# Crystals that contain carbon and their bulk modulus and elastic constant C44

So what's in the table: 13 crystals that contain carbon, with bulk modulus and elastic constant C44 for each, worked out using r2SCAN in the unnamed plane-wave code.

```
crystal    structure  bulk modulus (GPa)  C44 (GPa)
Ca3MgC4N8       R-3m                80.9          6
Y2C             R-3m                66.0         13
CdCO3           R-3c               106.6         36
W2SiC         P4/mmm               258.0         47
MgTiCo6C2     P4/mmm               236.1         86
Ti2AsC          R-3m               177.2        120
TaMo2C2N       P-3m1               335.2        127
Ti2CO           R-3m               238.5        145
TaWC2         P4/mmm               359.9        170
HfTiC2        P4/nmm               246.7        182
Hf2TiCN2        P3m1               257.2        192
Ti2VC2N         I4mm               289.8        202
Ta2NbC3        P-3m1               329.3        258
```

Roughly speaking, crystals with a higher elastic constant C44 tend to have a higher bulk modulus too. One exception is Hf2TiCN2 against TaMo2C2N: Hf2TiCN2 has the higher elastic constant C44 (192 GPa versus 127 GPa), but its bulk modulus is lower, 257.2 GPa versus 335.2 GPa. There's a further exception with W2SiC and Ti2CO. The elastic constant C44 of Ti2CO (145 GPa) is higher than that of W2SiC (47 GPa), and yet the bulk modulus of Ti2CO, 238.5 GPa, is lower than that of W2SiC, 258.0 GPa. Of all the crystals listed, Ta2NbC3 comes out with the highest elastic constant C44, 258 GPa, while Ca3MgC4N8 has the lowest, 6 GPa.